For 9 films that contain sulfur, the table gives electron affinity, ionisation energy and minimum direct gap as calculated with optB86b-vdW in VASP. The crystal structures were relaxed beforehand with another method, r2SCAN.

\begin{tabular}{lrrrrr}
\hline
crystal & crystal structure & film & electron affinity (eV) & ionisation energy (eV) & minimum direct gap (eV) \\
\hline
CsLuS2(11-20) & R-3m & 7.9 Å & 2.07 & 4.346 & 2.28 \\
ZnS(10-10) & wurtzite & 9.8 Å & 3.84 & 6.089 & 2.25 \\
K4HfCS6(010) & Imm2 & 11.3 Å & 3.15 & 4.998 & 1.89 \\
Pb3Se2S(11-20) & P-3m1 & 4.3 Å & 3.37 & 4.879 & 1.70 \\
Cd2SeS(11-20) & P3m1 & 8.4 Å & 4.45 & 6.091 & 1.65 \\
ZnHgS2(11-20) & R3m & 7.9 Å & 4.66 & 6.016 & 1.36 \\
Sn2Pb3S5(010) & C2/m & 11.7 Å & 3.30 & 4.503 & 1.28 \\
Cd3SeS2(010) & Imm2 & 12.6 Å & 4.71 & 5.904 & 1.20 \\
Mg2SnS3(10-10) & P-3m1 & 16.4 Å & 3.36 & 4.209 & 0.85 \\
\hline
\end{tabular}

Of the crystals in the table, Cd2SeS(11-20) has the highest ionisation energy, 6.091 eV, and Mg2SnS3(10-10) the lowest ionisation energy, 4.209 eV. A tendency is clear: where the ionisation energy is higher, the electron affinity is mostly larger too. Compare ZnS(10-10) with Cd3SeS2(010): ZnS(10-10) has the higher ionisation energy, 6.089 eV against 5.904 eV, and still its electron affinity (3.84 eV) is smaller than that of Cd3SeS2(010) (4.71 eV).